### Crystals with the Heusler structure: density of states near the Fermi level and lattice parameter a

For 10 crystals with the Heusler structure, the density of states near the Fermi level and lattice parameter a were calculated with SCAN using GPAW 26.7.0, and the results are given below.

| crystal | DOS within 0.2 eV of the Fermi level (states/eV per atom) | a (Å) |
|---|---|---|
| LiGa2Ru | 0.379 | 5.9728 |
| LiZn2Pt | 0.282 | 5.9785 |
| ZrInNi2 | 0.752 | 6.2393 |
| LiAg2Ge | 0.229 | 6.3243 |
| Cd2AgRh | 0.431 | 6.4960 |
| LiSc2Pt | 0.761 | 6.5624 |
| CdAg2Ge | 0.313 | 6.6439 |
| Cd2AgAu | 0.239 | 6.6536 |
| LiLu2Pt | 0.685 | 6.7808 |
| LiY2Pt | 0.716 | 7.0043 |

No clear connection between the lattice parameter a and the density of states near the Fermi level can be seen in this table. The density of states near the Fermi level ranges from 0.229 states/eV per atom for LiAg2Ge to 0.761 states/eV per atom for LiSc2Pt.